None of the values in this table are measured. The surface energy and density of states near the Fermi level of these 21 films with (110) faces come from PBE calculations carried out in VASP 6.6.1.

```
crystal        crystal structure    film  surface energy (J/m²)  DOS within 0.2 eV of the Fermi level (states/eV per atom)
InAuSn(110)                 I4mm   7.0 Å                  0.312                                                       0.44
WAs2(110)                   C2/m   9.3 Å                  0.972                                                       0.56
ZrTiN2(110)               P4/mmm   8.9 Å                  1.228                                                       0.50
FeHgPt2(110)              P4/mmm   8.1 Å                  1.252                                                       0.72
Mn2NiAu(110)              P4/mmm   4.2 Å                  1.298                                                       0.56
FeN(110)             zinc blende   7.5 Å                  1.404                                                       0.59
Zr2HfN3(110)              I4/mmm   9.2 Å                  1.449                                                       0.40
HfCo(110)              CsCl type   4.5 Å                  1.611                                                       0.81
TiTaSi4(110)                C2/m  10.3 Å                  1.657                                                       0.49
Ti2Zn(110)                I4/mmm  10.6 Å                  1.856                                                       1.35
Al2CoNi(110)              P4/mmm   4.1 Å                  1.878                                                       0.79
Al2NiRu(110)              P4/mmm   6.4 Å                  1.923                                                       0.52
AlFe(110)              CsCl type  16.3 Å                  1.939                                                       1.04
NiCuIrRu(110)               Pmm2   4.4 Å                  1.988                                                       1.38
TaNi2(110)                I4/mmm  11.2 Å                  2.108                                                       0.58
NbAlRu2(110)              P4/mmm   4.4 Å                  2.197                                                       0.99
Al2RhRu(110)              P4/mmm   4.2 Å                  2.224                                                       1.03
FeCo4(110)                I4/mmm   7.1 Å                  2.457                                                       1.15
Ta3Co2Mo(110)               Fmm2   4.3 Å                  2.705                                                       1.16
TaW(110)               CsCl type   4.6 Å                  2.858                                                       1.32
WMo3(110)                 P4/mmm   6.7 Å                  2.986                                                       0.88
```

Of all the crystals listed, WMo3(110) has the highest surface energy (2.986 J/m²) and InAuSn(110) the lowest (0.312 J/m²). On the whole, surface energy and density of states near the Fermi level move in the same direction here. Crystals with a higher surface energy mostly show a higher density of states near the Fermi level. WMo3(110) and Ti2Zn(110) run against this: WMo3(110) has the higher surface energy (2.986 J/m² against 1.856 J/m²), yet its density of states near the Fermi level is lower (0.88 states/eV per atom against 1.35 states/eV per atom). With 1.856 J/m² and 1.878 J/m², Ti2Zn(110) and Al2CoNi(110) are almost equal in surface energy, yet the density of states near the Fermi level is 1.35 states/eV per atom for Ti2Zn(110) and 0.79 states/eV per atom for Al2CoNi(110). It helps to group the crystals. Those that contain tantalum, 4 in all, have a mean surface energy of 2.332 J/m², while the others come to 1.704 J/m².